We have now calculated the band gaps for 9 crystals with the rock-salt structure that contain sulfur, using PBE in PySCF, and the results are collected in the table. All geometries come from an earlier relaxation with PBEsol. We did not calculate the mean atomic mass. It is simply worked out from the formula.

| crystal | mean atomic mass (u) | band gap (eV) |
|---|---|---|
| MgS | 28.2 | 2.69 |
| CaS | 36.1 | 2.36 |
| SrS | 59.8 | 2.77 |
| CdS | 72.2 | 0.21 |
| BaS | 84.7 | 2.18 |
| LaS | 85.5 | 0.00 |
| NdS | 88.2 | 0.00 |
| EuS | 92.0 | 0.00 |
| GdS | 94.7 | 0.00 |

As a rough rule here, the larger the band gap, the lower the mean atomic mass. A case that breaks the pattern is SrS next to MgS. Its band gap is larger, 2.77 eV compared with 2.69 eV, and still its mean atomic mass is higher, 59.8 u compared with 28.2 u. Here is the band gap along one group: MgS 2.69 eV, CaS 2.36 eV, SrS 2.77 eV, BaS 2.18 eV. It neither rises nor falls all the way.